Calculations with LAK in VASP provided the band gaps of the 15 crystals of space group C2/m in the table. The structures used in these calculations had previously been relaxed with rev-vdW-DF2. The column of mean atomic masses follows from the formulas and requires no calculation of the crystals.

| crystal | mean atomic mass (u) | band gap (eV) |
|---|---|---|
| AlBN2 | 16.45 | 3.772 |
| MnH2O2 | 17.79 | 1.727 |
| AlBP2 | 24.93 | 0.000 |
| AlBAs2 | 46.91 | 0.000 |
| ZrSnS4 | 56.36 | 0.415 |
| Sn2OF2 | 58.28 | 2.749 |
| PbHClO | 64.91 | 3.542 |
| CrAsSe3 | 72.77 | 0.000 |
| NiAsSe3 | 74.11 | 0.000 |
| TiSn2Se6 | 84.35 | 0.000 |
| TiPtSe3S | 85.32 | 0.234 |
| ZrSn2Se6 | 89.16 | 0.456 |
| PtSnSe3S | 97.13 | 0.704 |
| PtSn3Se8 | 98.58 | 0.712 |
| WSn2Se6 | 99.45 | 0.000 |

Within this table, the mean atomic mass cannot be inferred from the band gap. The two show no clear trend. The mean band gap is 2.673 eV over the 3 entries that contain oxygen and 0.524 eV over all other entries.